This table gathers calculated values of mean nearest-neighbour distance and formation energy for 12 crystals of three elements. The calculations used SevenNet-l3i5 and were run in SevenNet. The mean atomic mass is not a calculated result but follows directly from the formula.

```
crystal            mean nearest-neighbour distance (Å)  mean atomic mass (u)  formation energy (eV/atom)
CuBiTe2 (P3m1)                                    2.73                 131.9                     -0.0400
LiGaTe2 (R3m)                                     2.64                  83.0                     -0.5530
BaAsP (P6/mmm)                                    2.89                  81.1                     -0.6388
AlCuSe2 (R-3m)                                    2.35                  62.1                     -0.4863
Al3Co2Ag2 (Cm)                                    2.46                  59.2                     -0.1837
Ca2ZnGe (Fmmm)                                    2.94                  54.5                     -0.4534
HfSiO4 (Pmma)                                     1.73                  45.1                     -3.0165
LiSbO2 (C2/c)                                     2.33                  40.2                     -1.2689
Si2SnC3 (Cmc2_1)                                  1.95                  35.2                      0.1430
Mg2SnO4 (I-42d)                                   1.98                  33.0                     -2.1335
TiAl3N4 (Pm-3m)                                   2.07                  23.1                     -1.2793
NaLiO2 (P6_3/mmc)                                 1.94                  15.5                     -1.0840
```

The mean atomic mass and the mean nearest-neighbour distance broadly rise together: where the mean atomic mass is higher, the mean nearest-neighbour distance is mostly larger. HfSiO4 and TiAl3N4 go against this trend: HfSiO4 has the higher mean atomic mass of the two (45.1 u against 23.1 u), yet its mean nearest-neighbour distance is smaller (1.73 Å against 2.07 Å). We see the same departure for LiGaTe2 compared with Ca2ZnGe. The mean atomic mass is higher for LiGaTe2 (83.0 u against 54.5 u), yet the mean nearest-neighbour distance is smaller for LiGaTe2 (2.64 Å against 2.94 Å). At the two ends of the mean nearest-neighbour distance range sit Ca2ZnGe, with 2.94 Å, and HfSiO4, with 1.73 Å.